Below are calculated net spin moments per atom for 13 crystals of space group P-4m2. Method: LDA, program: SIESTA 5.4.2. These runs start from structures that PBEsol had already relaxed. Mean atomic mass comes from the formula alone, not from the calculations.

| crystal | net moment per atom (μB) | mean atomic mass (u) |
|---|---|---|
| Al2Co2NiAg | 0.5 | 56 |
| Mn3PtN | 0.0 | 75 |
| Al2Co2NiCu | 0.5 | 49 |
| Fe4Ni7Pt5 | 1.1 | 101 |
| Nb2Co3Pt3 | 0.0 | 118 |
| MnAl2FeSn2 | 0.4 | 67 |
| Al2Co2NiPt | 0.6 | 71 |
| Mn3Fe3Co2 | 1.8 | 56 |
| Fe3Co2Pt3 | 1.6 | 109 |
| TiCo3Pt3Mo | 0.1 | 113 |
| MnCo4Ni3 | 1.3 | 58 |
| FeCo3Ni3Pd | 1.2 | 64 |
| Y2Ti2S3O3 | 0.0 | 42 |

For the 5 crystals that contain iron, the net spin moment per atom averages 1.2 μB. The others average 0.4 μB. I don't see any clear relation between net spin moment per atom and mean atomic mass in this table.